Tabulated maximum gap near the Fermi level and maximum atomic spin moment for point defects in crystals that contain oxygen

For 13 point defects in crystals that contain oxygen, the maximum gap near the Fermi level and maximum atomic spin moment were calculated with PBE in GPAW 26.7.0, and the results are collected in the following table.

| crystal | crystal structure | defect | max. gap near the Fermi level (eV) | max. spin moment of an atom (μB) |
|---|---|---|---|---|
| HfO2 | P4_2/nmc | Y-doped, +0.75% biaxial strain in the (001) plane, cell of 24 atoms | 4.758 | 0.05 |
| Y2O3 | R-3c | Hg-doped, cell of 30 atoms | 2.828 | 0.11 |
| Mg3ZnO4 | Pm-3m | Zn vacancy, cell of 31 atoms | 2.972 | 0.11 |
| Al4GeO8 | C2/m | 12.5% Zn | 3.338 | 0.14 |
| Cs2BiSbO4 | C2 | 6.25% N | 1.684 | 0.15 |
| Sr2MgB2O6 | C2/m | 25% Ge | 2.224 | 0.17 |
| NaMgBO3 | C2/c | Si-doped, cell of 36 atoms | 1.186 | 0.24 |
| CdSnO3 | C2/m | Cd vacancy, cell of 29 atoms | 0.854 | 0.25 |
| ScInCdO4 | Imma | Cd vacancy, cell of 27 atoms | 1.617 | 0.27 |
| LaYO3 | P3m1 | 25% Ti, −1.2% biaxial strain in the (0001) plane | 2.837 | 0.32 |
| AlInCu2O4 | C2/m | 25% Pd | 0.234 | 0.36 |
| CrAl3O6 | R3 | Al vacancy (site 3 of 3), cell of 39 atoms | 1.129 | 2.62 |
| MnCO3 | R-3c | Ni-doped, cell of 40 atoms | 1.225 | 4.39 |

The maximum gap near the Fermi level and the maximum atomic spin moment are broadly related in the opposite sense, a larger maximum gap near the Fermi level usually going with a smaller maximum atomic spin moment. Comparison of LaYO3 with 25% Ti with Cs2BiSbO4 with 6.25% N shows a departure from this pattern. The maximum gap near the Fermi level of LaYO3 with 25% Ti is larger (2.837 eV compared with 1.684 eV), whereas its maximum atomic spin moment is larger (0.32 μB compared with 0.15 μB). At one end of the range lies Ni-doped MnCO3, with a maximum atomic spin moment of 4.39 μB, and at the other end lies Y-doped HfO2, with a maximum atomic spin moment of 0.05 μB.